# Comparison of bulk modulus, Poisson's ratio, Debye temperature and mean nearest-neighbour distance across crystals that contain antimony

This table collects the bulk modulus, Poisson's ratio, Debye temperature and mean nearest-neighbour distance of 9 crystals that contain antimony. The values come from PET-OMat-S calculations carried out in UPET 0.3.1.

\begin{tabular}{lrrrrr}
\hline
crystal & structure & bulk modulus (GPa) & Poisson's ratio & elastic Debye temperature (K) & mean nearest-neighbour distance (Å) \\
\hline
Al3GaSb3As & R3m & 51.25 & 0.2555 & 285.55 & 2.61 \\
InSbAsN & P3m1 & 59.95 & 0.4100 & 166.34 & 2.37 \\
FeSbO3 & R3m & 75.49 & 0.3661 & 282.79 & 1.97 \\
Al2SbAs & Pmm2 & 56.32 & 0.2532 & 323.29 & 2.55 \\
LaTi2SbO6 & R3 & 101.77 & 0.3037 & 398.45 & 2.07 \\
Al3SbAs2 & I-4m2 & 60.07 & 0.2600 & 336.90 & 2.53 \\
MgSiSbAs & P-4 & 45.95 & 0.3026 & 259.29 & 2.54 \\
Ga2InSbAs2 & Imm2 & 49.41 & 0.2612 & 252.78 & 2.56 \\
Sc2FeSbO6 & Cm & 54.45 & 0.3024 & 340.45 & 1.95 \\
\hline
\end{tabular}

Al3GaSb3As shows the largest mean nearest-neighbour distance of the set, 2.61 Å, and Sc2FeSbO6 the smallest, 1.95 Å. The Poisson's ratio and the mean nearest-neighbour distance broadly move in opposite directions across the table. The trend does not hold for InSbAsN against Sc2FeSbO6. Although InSbAsN has a higher Poisson's ratio, 0.4100 compared with 0.3024, its mean nearest-neighbour distance of 2.37 Å is larger than the 1.95 Å of Sc2FeSbO6. With almost equal Poisson's ratios, 0.3026 for MgSiSbAs and 0.3024 for Sc2FeSbO6, the two crystals still differ markedly in mean nearest-neighbour distance: 2.54 Å against 1.95 Å.